Elemental crystals: density of states near the Fermi level and volume per atom

The table below lists the density of states near the Fermi level and volume per atom of 10 elemental crystals, all calculated with r2SCAN in VASP.

```json
[
  {"crystal": "Rh", "structure": "hcp", "DOS within 0.2 eV of the Fermi level (states/eV per atom)": 1.61, "volume per atom (Å³)": 13.811},
  {"crystal": "Pd", "structure": "Fd-3m", "DOS within 0.2 eV of the Fermi level (states/eV per atom)": 1.52, "volume per atom (Å³)": 15.837},
  {"crystal": "Tc", "structure": "bcc", "DOS within 0.2 eV of the Fermi level (states/eV per atom)": 1.29, "volume per atom (Å³)": 14.325},
  {"crystal": "Mo", "structure": "hcp", "DOS within 0.2 eV of the Fermi level (states/eV per atom)": 1.17, "volume per atom (Å³)": 16.028},
  {"crystal": "Cs", "structure": "hcp", "DOS within 0.2 eV of the Fermi level (states/eV per atom)": 1.15, "volume per atom (Å³)": 124.660},
  {"crystal": "Mo", "structure": "Cccm", "DOS within 0.2 eV of the Fermi level (states/eV per atom)": 1.03, "volume per atom (Å³)": 16.079},
  {"crystal": "In", "structure": "I-43d", "DOS within 0.2 eV of the Fermi level (states/eV per atom)": 0.48, "volume per atom (Å³)": 26.535},
  {"crystal": "Li", "structure": "hcp", "DOS within 0.2 eV of the Fermi level (states/eV per atom)": 0.45, "volume per atom (Å³)": 20.696},
  {"crystal": "S", "structure": "Pm-3m", "DOS within 0.2 eV of the Fermi level (states/eV per atom)": 0.44, "volume per atom (Å³)": 16.935},
  {"crystal": "Ag", "structure": "bcc", "DOS within 0.2 eV of the Fermi level (states/eV per atom)": 0.27, "volume per atom (Å³)": 17.434}
]
```

If the crystals are compared in pairs, the one with the higher density of states near the Fermi level mostly has the smaller volume per atom. Cs and S go against this trend. Cs has the higher density of states near the Fermi level of the two (1.15 states/eV per atom against 0.44 states/eV per atom), yet its volume per atom, 124.660 Å³, is larger than that of S, 16.935 Å³. A further exception is found for In and Ag. The density of states near the Fermi level of In is higher (0.48 states/eV per atom against 0.27 states/eV per atom), yet its volume per atom is larger (26.535 Å³ against 17.434 Å³). Although the density of states near the Fermi level is almost equal for Mo (hcp) (1.17 states/eV per atom) and Cs (1.15 states/eV per atom), the volume per atom differs markedly, 16.028 Å³ against 124.660 Å³.